## Exercise: density of states near the Fermi level, work function and surface energy for a set of films with (10-11) faces that contain boron

Consider the following 7 films with (10-11) faces that contain boron. Their density of states near the Fermi level, work function and surface energy were calculated using the unnamed code at the PBEsol level, and the results are given in the table.

| crystal | crystal structure | film | DOS within 0.2 eV of the Fermi level (states/eV per atom) | work function (eV) | surface energy (J/m²) |
|---|---|---|---|---|---|
| NbB2(10-11) | P6/mmm | 4.2 Å | 0.279 | 4.6 | 2.47 |
| CrB2(10-11) | P6/mmm | 3.9 Å | 0.487 | 5.2 | 2.08 |
| MgB2(10-11) | P6/mmm | 10.6 Å | 0.268 | 3.6 | 2.01 |
| TiB2(10-11) | P6/mmm | 10.1 Å | 0.311 | 4.6 | 3.51 |
| HfB2(10-11) | P6/mmm | 6.4 Å | 0.286 | 4.2 | 3.27 |
| VB2(10-11) | P6/mmm | 15.6 Å | 0.371 | 4.8 | 2.45 |
| ZrB2(10-11) | P6/mmm | 8.6 Å | 0.254 | 4.2 | 3.16 |

As a general tendency, where the work function is larger, the density of states near the Fermi level is higher too. Compare NbB2(10-11) with HfB2(10-11). The work function of NbB2(10-11) is larger (4.6 eV against 4.2 eV), while its density of states near the Fermi level is lower (0.279 states/eV per atom against 0.286 states/eV per atom). Of all the crystals listed, CrB2(10-11) has the largest work function (5.2 eV) and MgB2(10-11) the smallest (3.6 eV).